Below are 11 crystals of space group Fd-3m. Their minimum optical phonon frequency, maximum zone-centre phonon frequency without LO shift and band gap come from r2SCAN calculations carried out in the unnamed plane-wave code.

| crystal | min. optical phonon at Γ (cm⁻¹) | max. phonon at Γ, no LO shift (cm⁻¹) | band gap (eV) |
|---|---|---|---|
| NaTe2O6 | -87.84 | 606 | 0.00 |
| AgPO3 | -64.68 | 840 | 1.30 |
| Ga3Te4 | 23.99 | 182 | 0.00 |
| PbS2 | 32.80 | 279 | 0.56 |
| HfS2 | 51.48 | 335 | 0.94 |
| Al3Te4 | 58.67 | 310 | 0.00 |
| Hf3N4 | 64.51 | 818 | 1.29 |
| Zr3N4 | 78.30 | 785 | 0.97 |
| NaIn | 105.06 | 176 | 0.00 |
| Sn3N4 | 106.17 | 740 | 0.92 |
| LiGa | 179.71 | 365 | 0.00 |

Comparing any two crystals, the one with the higher maximum zone-centre phonon frequency without LO shift usually has the larger band gap too. The tendency does not hold for NaTe2O6 and PbS2. Although NaTe2O6 has the higher maximum zone-centre phonon frequency without LO shift, 606 cm⁻¹ compared with 279 cm⁻¹, its band gap of 0.00 eV is smaller than the 0.56 eV of PbS2. Of the crystals listed, 3 contain tellurium. Their mean band gap is 0.00 eV, compared with 0.75 eV for the others. In the table of phonon frequencies, a negative value stands for an imaginary frequency. An imaginary frequency means that the structure is not stable in this form.